Fermi velocities across crystals that contain antimony, as calculated

Using LDA as implemented in GPAW, we computed the Fermi velocities of 9 crystals that contain antimony, and the table shows them side by side. The structures themselves come from an earlier relaxation with PBEsol. Mean atomic masses are fixed by the formula alone and are not outputs of the calculations.

\begin{tabular}{lrr}
\hline
crystal & mean Fermi velocity (×10⁵ m/s) & mean atomic mass (u) \\
\hline
Pb3Sb (Pm) & 8.557 & 185.84 \\
PdPtPbSb (P3m1) & 7.578 & 157.62 \\
PdPtSnSb (P3m1) & 7.195 & 135.49 \\
Sn2SbI (P-6m2) & 6.333 & 121.52 \\
SnPbSbCl (Amm2) & 6.997 & 120.78 \\
SiPbSb2 (P3m1) & 6.955 & 119.70 \\
InBSb2 (P3m1) & 4.774 & 92.29 \\
MnSb (NiAs type) & 2.507 & 88.35 \\
GeSnSbCl (Amm2) & 6.264 & 87.14 \\
\hline
\end{tabular}

Crystals with a higher mean atomic mass tend to have a higher Fermi velocity as well. The rule does not hold for every pair. Sn2SbI has a higher mean atomic mass than SnPbSbCl (121.52 u against 120.78 u), yet a lower Fermi velocity (6.333 ×10⁵ m/s against 6.997 ×10⁵ m/s). Among the 4 crystals that contain lead, the mean Fermi velocity is 7.522 ×10⁵ m/s, compared with 5.415 ×10⁵ m/s among the others. Whether every crystal here can actually be made is a question these calculations cannot answer, and some are known only on paper.